**Crystals that contain sulfur: mean nearest-neighbour distance, density and formation energy**

This table covers 14 crystals that contain sulfur. Their mean nearest-neighbour distance, density and formation energy were calculated with LDA using GPAW. The mean atomic mass is not a calculated result. It follows from the chemical formula.

```
crystal                mean nearest-neighbour distance (Å)  density (g/cm³)  formation energy (eV/atom)  mean atomic mass (u)
ZnAlGaS4 (I-4)                                       2.263              3.5                     -0.9763                    41
Al3CuAs2S2 (P-4m2)                                   2.332              3.7                     -0.6685                    45
Zn2Ga2S5 (P-3m1)                                     2.410              4.8                     -0.6578                    48
Na4Ag4TeSe2S (I4mm)                                  2.768              5.7                     -0.5790                    70
GaCu2BS4 (I-42m)                                     2.053              4.5                     -0.5706                    42
In2SeS (Pmn2_1)                                      2.556              6.0                     -0.5486                    85
SnPbSeS (C2)                                         2.828              7.1                     -0.5130                   109
Pt3Se4S2 (Cm)                                        2.437              9.7                     -0.4542                   107
SiGeSe2S2 (P1)                                       2.194              3.9                     -0.4304                    54
Sn2Pb2TeSe2S (P4/mmm)                                2.927              7.4                     -0.4207                   121
TaAu3S4 (P-43m)                                      2.391              7.6                     -0.4055                   113
GaGeSbS4 (I-4m2)                                     2.529              4.7                     -0.3619                    56
Cu3AsS4 (Pmn2_1)                                     2.227              4.7                     -0.3237                    49
GaS (zinc blende)                                    2.482              3.6                     -0.2547                    51
```

The mean atomic mass and the mean nearest-neighbour distance mostly rise together in this table. TaAu3S4 runs against this tendency: its mean atomic mass of 113 u is higher than that of Na4Ag4TeSe2S (70 u), yet its mean nearest-neighbour distance, 2.391 Å, is smaller than the 2.768 Å of Na4Ag4TeSe2S. Also at odds with the tendency is SiGeSe2S2 relative to Al3CuAs2S2. Its mean atomic mass (54 u) is higher than that of Al3CuAs2S2 (45 u), and still its mean nearest-neighbour distance (2.194 Å) is smaller than the value for Al3CuAs2S2 (2.332 Å). The mean nearest-neighbour distance ranges from 2.053 Å for GaCu2BS4 to 2.927 Å for Sn2Pb2TeSe2S.